### Crystals of three elements: effective electron mass and minimum direct gap

For 7 crystals of three elements I have computed the effective electron mass and minimum direct gap with revTPSS, using VASP. The results are collected in the table below. I did not relax the structures with the method used for the properties but beforehand, with HSE06.

\begin{tabular}{lrrr}
\hline
crystal & structure & electron mass (mₑ) & minimum direct gap (eV) \\
\hline
Sr2MgSb2 & Cmc2\_1 & 0.29 & 1.17 \\
YCuS2 & R-3m & 0.65 & 2.35 \\
CuInS2 & R-3m & 0.22 & 1.31 \\
Ag2SiSe3 & Cmc2\_1 & 0.13 & 1.01 \\
GaCuS2 & R-3m & 0.31 & 1.41 \\
Ga3Sb2As5 & Imm2 & 0.18 & 1.17 \\
AlCuS2 & R-3m & 0.39 & 2.05 \\
\hline
\end{tabular}

The largest effective electron mass in the table belongs to YCuS2 and the smallest to Ag2SiSe3. By and large, minimum direct gap and effective electron mass move in the same direction in this table. Consider CuInS2 and Sr2MgSb2. The minimum direct gap is 1.31 eV for CuInS2 and 1.17 eV for Sr2MgSb2, so CuInS2 has the larger minimum direct gap. Its effective electron mass, however, is smaller: 0.22 mₑ, as against 0.29 mₑ. The 4 crystals that contain sulfur have a mean effective electron mass of 0.39 mₑ, the others one of 0.20 mₑ.